Crystals that contain arsenic: calculated minimum direct gaps

For 20 crystals that contain arsenic, minimum direct gaps were computed using r2SCAN in GPAW 26.7.0, and the results are collected below. Relaxation of the structures was done separately, with PBEsol, before the runs listed here. The mean atomic mass is not a calculated result. It follows directly from the formula.

```
crystal      structure  minimum direct gap (eV)  mean atomic mass (u)
AlGa7Sb3As5         Cm                     0.28                 78.43
Ga2InAs3          P3m1                     0.32                 79.84
AlGaSbAs          Pmm2                     0.71                 73.35
In4AsP3             Cm                     0.80                 78.39
CaZn2As2         P-3m1                     0.92                 64.14
Ca3SbAs          Pm-3m                     1.00                 63.38
B2SbAs           P-4m2                     1.01                 54.58
AlGa2InAs4          Pm                     1.04                 72.62
LuGaAsP           Pmm2                     1.06                 87.65
CsLu2AsC          P4mm                     1.07                113.96
B2SbAs            P3m1                     1.28                 54.58
SrPbAsI           Pmm2                     1.29                124.16
Al2InAs3          Imm2                     1.65                 65.59
AlGa2As2P           C2                     1.75                 57.87
CaBe2As2         P-3m1                     1.75                 41.59
AlGa5As2P4          Cm                     1.79                 54.11
Al4AsP3          P-4m2                     1.83                 34.47
Al3InAs3P           Cm                     1.88                 56.44
Al4AsP3             Cm                     2.06                 34.47
CdAs2O6          P-31m                     3.17                 39.81
```

At 3.17 eV, the minimum direct gap of CdAs2O6 is the largest in the set, while AlGa7Sb3As5 sits at the bottom with 0.28 eV. Crystals with a higher mean atomic mass mostly have a smaller minimum direct gap, though not in every case.

SrPbAsI and CaZn2As2 go against this: SrPbAsI has the higher mean atomic mass (124.16 u against 64.14 u), yet its minimum direct gap is larger, 1.29 eV against 0.92 eV. Averaged over the 5 crystals that contain antimony, the minimum direct gap is 0.86 eV, against 1.49 eV for the rest.